In the table, 8 crystals that contain copper are given with their maximum zone-centre phonon frequency without LO shift, density of states near the Fermi level and density, which were obtained from LDA calculations in CP2K. Mean atomic masses are taken from the formulas and are not results of the calculations.

| crystal | mean atomic mass (u) | max. phonon at Γ, no LO shift (cm⁻¹) | DOS within 0.2 eV of the Fermi level (states/eV per atom) | density (g/cm³) |
|---|---|---|---|---|
| Al2Cu (P-3m1) | 39 | 350.1 | 0.2 | 4.68 |
| ZnNiCu2 (P4/mmm) | 63 | 272.7 | 0.3 | 9.38 |
| NiCu2Hg (P4/mmm) | 97 | 232.8 | 0.3 | 12.51 |
| AlGaCu (Fmmm) | 53 | 305.0 | 0.3 | 6.20 |
| Al4Cu (Ccce) | 34 | 343.9 | 0.3 | 3.53 |
| CuSnO2 (P4/nmm) | 54 | 581.3 | 0.4 | 6.44 |
| CuSbTe2 (P3m1) | 110 | 211.2 | 0.5 | 6.02 |
| K4CrCuS4 (I222) | 40 | 357.7 | 0.5 | 2.80 |

For CuSnO2, a maximum zone-centre phonon frequency without LO shift of 581.3 cm⁻¹ is calculated, which is the highest in the table. The lowest maximum zone-centre phonon frequency without LO shift is that of CuSbTe2, 211.2 cm⁻¹. Mean atomic mass and maximum zone-centre phonon frequency without LO shift tend to run in opposite directions: where the mean atomic mass is higher, the maximum zone-centre phonon frequency without LO shift is mostly lower. An exception is found for CuSnO2 and Al4Cu: the mean atomic mass of CuSnO2 is higher (54 u against 34 u), yet its maximum zone-centre phonon frequency without LO shift is higher (581.3 cm⁻¹ against 343.9 cm⁻¹). For AlGaCu and CuSnO2, almost equal values of mean atomic mass are found, 53 u and 54 u, while the maximum zone-centre phonon frequency without LO shift differs clearly: 305.0 cm⁻¹ against 581.3 cm⁻¹.